Calculated band gaps: crystals that contain caesium

In GPAW 26.7.0, we ran LDA calculations on 11 crystals that contain caesium. The table holds the resulting band gaps. Note the two steps: the structures were relaxed with PBE, and the properties were calculated afterwards with a different method. Unlike the other columns, the mean atomic mass comes straight from the formula and not from the calculations. Whether all of these crystals can be made is not something these calculations can show. Some exist only as computed structures.

```json
[
  {"crystal": "CsGaTeSe (Pmm2)", "mean atomic mass (u)": 102.3, "band gap (eV)": 0.00},
  {"crystal": "Cs2CdF4 (I4/mmm)", "mean atomic mass (u)": 64.9, "band gap (eV)": 3.73},
  {"crystal": "CsBe2BO3F2 (R32)", "mean atomic mass (u)": 27.5, "band gap (eV)": 5.67},
  {"crystal": "Cs2TlFeF6 (Fm-3m)", "mean atomic mass (u)": 64.0, "band gap (eV)": 0.70},
  {"crystal": "CsScW2O8 (P-3m1)", "mean atomic mass (u)": 56.1, "band gap (eV)": 3.98},
  {"crystal": "Cs2GePbBr6 (I4/m)", "mean atomic mass (u)": 102.5, "band gap (eV)": 1.22},
  {"crystal": "CsTlBr3 (cubic perovskite)", "mean atomic mass (u)": 115.4, "band gap (eV)": 0.00},
  {"crystal": "Cs2SnH6O6 (R-3)", "mean atomic mass (u)": 32.4, "band gap (eV)": 3.28},
  {"crystal": "CsCuCl3 (P6_3/mmc)", "mean atomic mass (u)": 60.6, "band gap (eV)": 0.00},
  {"crystal": "Cs2CdCl4 (I4/mmm)", "mean atomic mass (u)": 74.3, "band gap (eV)": 2.84},
  {"crystal": "CsMo2Se6 (Fd-3m)", "mean atomic mass (u)": 88.7, "band gap (eV)": 0.00}
]
```

Among the crystals in the table, 3 contain oxygen. Their mean band gap is 4.31 eV, compared with 1.06 eV for all others. In most cases, the crystals whose band gap is larger are those whose mean atomic mass is lower. Not every pair fits. Take Cs2GePbBr6 (band gap 1.22 eV, mean atomic mass 102.5 u) and CsCuCl3 (band gap 0.00 eV, mean atomic mass 60.6 u): Cs2GePbBr6 has the larger band gap, yet its mean atomic mass is higher.